### Computed work function and density of states near the Fermi level in films that contain nitrogen

The table below lists the work function and density of states near the Fermi level of 10 films that contain nitrogen, which I calculated with WC in SIESTA. The structures were not relaxed in these runs, as that had already been done with PBEsol.

| crystal | crystal structure | film | work function (eV) | DOS within 0.2 eV of the Fermi level (states/eV per atom) |
|---|---|---|---|---|
| MgTa2CdN4(110) | – | 9 Å, Cd at the surface | 2.269 | 0.27 |
| Ti3CN2(001) | Immm | 18.0 Å | 2.657 | 0.37 |
| Ti4CN3(110) | P4/mmm | 10.6 Å | 3.107 | 0.43 |
| NbVN2(11-20) | P3m1 | 4.6 Å | 3.450 | 0.48 |
| Ti2CN(11-20) | R-3m | 4.5 Å | 3.531 | 0.42 |
| VN(11-20) | WC type | 6.8 Å | 3.846 | 0.66 |
| TaNbN2(100) | Imm2 | 8.8 Å | 3.930 | 0.53 |
| Mo2N(10-11) | R-3m | 4.9 Å | 3.997 | 0.67 |
| TaN(11-20) | WC type | 5.9 Å | 4.029 | 0.56 |
| Ta3CN2(010) | Amm2 | 4.6 Å | 4.141 | 1.00 |

Crystals with a larger work function mostly had a higher density of states near the Fermi level as well. Ti2CN(11-20) and Ti4CN3(110) did not fit this. The work function of Ti2CN(11-20) was larger (3.531 eV against 3.107 eV), but its density of states near the Fermi level was lower, 0.42 states/eV per atom against 0.43 states/eV per atom. Taking only the 3 crystals that contain titanium, I got a mean work function of 3.098 eV. The others gave a mean of 3.666 eV.